Using Quantum ESPRESSO 7.5 with PBE, density and mean nearest-neighbour distance were computed for 21 crystals that contain indium, and these values make up the table below. Only the mean atomic mass was obtained without calculation, simply from the formula.

| crystal | mean atomic mass (u) | density (g/cm³) | mean nearest-neighbour distance (Å) |
|---|---|---|---|
| K2InTl (F-43m) | 99.35 | 4.8 | 3.550 |
| TiIn (R-3m) | 81.34 | 6.7 | 3.010 |
| InAg (P-3m1) | 111.34 | 8.4 | 2.926 |
| InSb (wurtzite) | 118.29 | 5.4 | 2.867 |
| Cs2LiInCl6 (Fm-3m) | 60.03 | 3.5 | 2.806 |
| In2Ni3Bi2 (C2/m) | 117.67 | 9.8 | 2.708 |
| In6SbAs4P (R3) | 95.11 | 5.3 | 2.657 |
| InCu (P3m1) | 89.18 | 7.8 | 2.634 |
| GaIn2SbP2 (P3m1) | 80.51 | 4.8 | 2.579 |
| Ga2In3SbAsP3 (Pm) | 77.35 | 4.8 | 2.533 |
| Ga3InAs4 (Amm2) | 77.96 | 5.1 | 2.514 |
| In3AsPN (P3m1) | 77.39 | 5.4 | 2.412 |
| Y6GaInN8 (C2/m) | 51.88 | 6.2 | 2.379 |
| NaLiIn2O2 (P4/mmm) | 48.59 | 5.1 | 2.257 |
| Sc3InN4 (C2/m) | 38.21 | 5.4 | 2.239 |
| GaInN2 (R-3m) | 53.14 | 7.8 | 2.214 |
| Sc4AlInN6 (Cm) | 33.81 | 5.0 | 2.202 |
| Y2GaInN4 (I-4m2) | 52.30 | 6.5 | 2.192 |
| Sc3AlIn2N6 (C2/m) | 39.63 | 5.7 | 2.187 |
| Ga3In3WO12 (R3) | 48.92 | 6.9 | 1.967 |
| Al2InN3 (Cmc2_1) | 35.13 | 4.8 | 1.951 |

Reading down the column, K2InTl has the largest mean nearest-neighbour distance, 3.550 Å, and Al2InN3 the smallest, 1.951 Å. Mean atomic mass and mean nearest-neighbour distance tend to move together here, a higher mean atomic mass mostly coming with a larger mean nearest-neighbour distance. Against the tendency, In2Ni3Bi2 combines a higher mean atomic mass than TiIn (117.67 u against 81.34 u) with a mean nearest-neighbour distance that is smaller (2.708 Å against 3.010 Å).

These calculations say nothing about whether each crystal can be made, and some are known only on paper.